Calculated values of the volume per atom, formation energy, density and band gap are reported here for 12 crystals of space group Cm. All calculations were carried out in VASP 6.6.1 at the PBEsol level.

| crystal | volume per atom (Å³) | formation energy (eV/atom) | density (g/cm³) | band gap (eV) |
|---|---|---|---|---|
| Mg5Te3Se2 | 30.271 | −0.9669 | 3.63 | 2.10 |
| Bi2Sb2Te3S3 | 28.799 | −0.1892 | 6.58 | 0.53 |
| In5As3P2 | 27.071 | −0.1951 | 5.28 | 0.00 |
| Mg5HgSe5S | 25.953 | −1.0720 | 3.99 | 1.53 |
| Au4Pb2SbAs3 | 25.603 | 0.0974 | 10.04 | 0.00 |
| Al3In5As4P4 | 24.682 | −0.2887 | 4.54 | 0.63 |
| CdFeSeS | 22.723 | −0.2681 | 5.10 | 0.00 |
| SnPbBiSbCl2O4 | 18.363 | −1.3526 | 7.16 | 1.44 |
| Zr3Hf3S2N6O | 13.175 | −1.8868 | 8.18 | 1.11 |
| MgSiGeSnN4 | 12.580 | −0.5114 | 4.95 | 0.91 |
| Al2In3BN6 | 12.015 | −0.4145 | 5.68 | 0.90 |
| Al3B3PN5 | 10.335 | −0.7853 | 2.87 | 1.01 |

A tendency is seen for the formation energy to fall as the band gap rises: a larger band gap mostly goes with a lower formation energy. This tendency is not followed by Mg5Te3Se2 and Zr3Hf3S2N6O. Although Mg5Te3Se2 has the larger band gap (2.10 eV, compared with 1.11 eV for Zr3Hf3S2N6O), its formation energy of −0.9669 eV/atom is higher than the −1.8868 eV/atom of Zr3Hf3S2N6O.